The table below lists the distance to the site's neighbours and maximum gap near the Fermi level of 15 point defects in crystals that contain copper, calculated with r2SCAN in the unnamed code.

| crystal | crystal structure | defect | mean distance to neighbours (Å) | max. gap near the Fermi level (eV) |
|---|---|---|---|---|
| AlCuO2 | P6_3/mmc | Pt-doped, cell of 32 atoms | 1.99 | 1.305 |
| LaYCuAuO4 | P-6m2 | Ag-doped, cell of 48 atoms | 2.01 | 2.709 |
| InCuO2 | R-3m | P-doped, cell of 28 atoms | 2.02 | 0.775 |
| Cu2S | P4_32_12 | 12.5% P | 2.27 | 0.815 |
| CdCu2GeSe4 | I-42m | Al-doped, cell of 32 atoms | 2.40 | 0.345 |
| ZnCu2GeSe4 | I-42m | Al-doped, cell of 32 atoms | 2.40 | 0.278 |
| Cu2ZnSnSe4 | I-42m | Hf-doped, cell of 40 atoms | 2.54 | 0.233 |
| Mg2InCuS4 | I-42m | Cd-doped, cell of 32 atoms | 2.54 | 1.206 |
| CuAgHgSiSe4 | I-4 | Zn-doped, cell of 32 atoms | 2.55 | 0.292 |
| Al3CuP2Se2 | P-4m2 | Sn-doped, cell of 32 atoms | 2.57 | 0.896 |
| AlCuSe2 | I-42d | 10% Ag | 2.61 | 1.478 |
| CuAgHgSnS4 | I-4 | Bi-doped, cell of 32 atoms | 2.64 | 0.311 |
| ZnCu2SiSe4 | Pmn2_1 | Cd-doped, cell of 32 atoms | 2.64 | 0.884 |
| InCuTe2 | I-42d | Ga-doped, cell of 32 atoms | 2.68 | 0.464 |
| CdCuAgSiTe4 | I-4 | 12.5% Pb | 3.07 | 0.557 |

Within this table there is no discernible connection between the distance to the site's neighbours and the maximum gap near the Fermi level. A near match in distance to the site's neighbours (2.01 Å for Ag-doped LaYCuAuO4, 2.02 Å for P-doped InCuO2) does not carry over to the maximum gap near the Fermi level, which is 2.709 eV for Ag-doped LaYCuAuO4 and 0.775 eV for P-doped InCuO2. No crystal here exceeds Ag-doped LaYCuAuO4 in maximum gap near the Fermi level, and none falls below Hf-doped Cu2ZnSnSe4, whose value of 0.233 eV compares with 2.709 eV for Ag-doped LaYCuAuO4. A mean maximum gap near the Fermi level of 1.596 eV is found for the 3 crystals that contain oxygen, compared with 0.647 eV for all other entries.